The table holds calculated maximum shift of a host atom and gap between filled and empty levels. It covers 10 point defects in crystals that contain lead. The method is rev-vdW-DF2, and the program is VASP.

<table>
<tr><th>crystal</th><th>crystal structure</th><th>defect</th><th>max. shift of a host atom (Å)</th><th>gap between filled and empty levels (eV)</th></tr>
<tr><td>CdPbSe2</td><td>P3m1</td><td>Se vacancy (site 2 of 4), cell of 31 atoms</td><td>0.547</td><td>0.5</td></tr>
<tr><td>CdPbSeS</td><td>R3m</td><td>Se vacancy, cell of 27 atoms</td><td>0.242</td><td>0.1</td></tr>
<tr><td>ZnPbS2</td><td>P6_3mc</td><td>Pb vacancy, cell of 31 atoms</td><td>0.223</td><td>0.0</td></tr>
<tr><td>CdPbBr4</td><td>P2/m</td><td>Cd-on-Pb antisite, cell of 24 atoms</td><td>0.218</td><td>2.5</td></tr>
<tr><td>SnPbTeSe</td><td>P4/nmm</td><td>Cu interstitial, cell of 33 atoms</td><td>0.150</td><td>0.0</td></tr>
<tr><td>PbS</td><td>P6_3mc</td><td>S vacancy, cell of 35 atoms</td><td>0.137</td><td>0.2</td></tr>
<tr><td>PbI2</td><td>CdI2 type</td><td>Pb vacancy, −3% biaxial strain in the (0001) plane, cell of 26 atoms</td><td>0.127</td><td>0.0</td></tr>
<tr><td>MgPb3O4</td><td>P4mm</td><td>O vacancy (2-fold site), cell of 31 atoms</td><td>0.083</td><td>0.7</td></tr>
<tr><td>PbBr2</td><td>P6_3mc</td><td>Br-on-Pb antisite, cell of 24 atoms</td><td>0.077</td><td>0.2</td></tr>
<tr><td>PbSe</td><td>rock salt</td><td>Se-on-Pb antisite, cell of 32 atoms</td><td>0.049</td><td>0.0</td></tr>
</table>

The 3 crystals that contain cadmium have a mean gap between filled and empty levels of 1.0 eV. The others have a mean of 0.2 eV. No clear trend links maximum shift of a host atom and gap between filled and empty levels in these data.